Listed below are 10 films with (0001) faces together with their surface energy and mean nearest-neighbour distance. These quantities were computed at the PET-OMat-S+D3(BJ) level, and UPET 0.3.1 was used for all calculations.

```
crystal	crystal structure	film	surface energy (J/m²)	mean nearest-neighbour distance (Å)
Al2O3(0001)	R-3c	13.0 Å	2.05	1.819
CaMg2Bi2(0001)	P-3m1	7.6 Å	0.70	2.915
Sc2O3(0001)	R-3c	4.8 Å	1.75	1.958
LaCl3(0001)	P6_3/m	6.6 Å	0.52	2.791
B6As(0001)	R-3m	7.9 Å	3.33	1.745
Si3N4(0001)	P6_3/m	7.3 Å	3.12	1.681
Ge3N4(0001)	P6_3/m	4.6 Å	2.28	1.798
Rh2O3(0001)	R-3c	9.3 Å	1.66	1.978
Lu2O3(0001)	P-3m1	17.3 Å	1.09	2.209
Gd2O3(0001)	P-3m1	17.5 Å	1.07	2.314
```

In most cases, the surface energy is lower where the mean nearest-neighbour distance is larger. A deviation is observed for CaMg2Bi2(0001) compared with LaCl3(0001). Its mean nearest-neighbour distance is larger (2.915 Å against 2.791 Å), but its surface energy (0.70 J/m²) is higher than that of LaCl3(0001) (0.52 J/m²). The largest mean nearest-neighbour distance in the table is found for CaMg2Bi2(0001) (2.915 Å), and the smallest for Si3N4(0001) (1.681 Å).